**Calculated mean nearest-neighbour distance and density of crystals of space group P3m1 that contain sulfur**

I used LAMMPS with Stillinger-Weber to calculate the mean nearest-neighbour distance and density of 18 crystals of space group P3m1 that contain sulfur. The table collects the results.

```
crystal,mean nearest-neighbour distance (Å),density (g/cm³)
Zn6SeS5,2.3494,4.3
Zn2CdS3,2.3638,4.4
Zn6TeSe3S2,2.4305,4.9
Zn4TeSe2S,2.4491,5.1
Zn5HgTeS5,2.3915,5.1
Zn2CdHgS4,2.3867,5.3
Cd8Te4Se3S,2.6407,5.7
Cd2HgS3,2.5282,5.8
Zn3HgTe3S,2.5522,6.2
ZnCdHg2S4,2.4534,6.2
CdHgS2,2.5292,6.3
Cd2HgSe2S,2.5747,6.3
Zn3Hg3Te5S,2.6340,7.0
CdHg4S5,2.5333,7.1
Cd2Hg4Te3S3,2.6222,7.2
Hg6TeSeS4,2.5627,7.9
Hg2SeS,2.5607,8.0
Hg8Te2Se3S3,2.5996,8.1
```

The density ranges from 4.3 g/cm³ for Zn6SeS5 to 8.1 g/cm³ for Hg8Te2Se3S3. I find that a higher density usually goes with a larger mean nearest-neighbour distance here. One deviation concerns CdHg4S5 and Cd8Te4Se3S: with 7.1 g/cm³ against 5.7 g/cm³, CdHg4S5 has the higher density, yet its mean nearest-neighbour distance, 2.5333 Å, is smaller than the 2.6407 Å of Cd8Te4Se3S. Averaged over the 13 crystals that contain mercury, the density is 6.7 g/cm³. For the rest it is 4.9 g/cm³.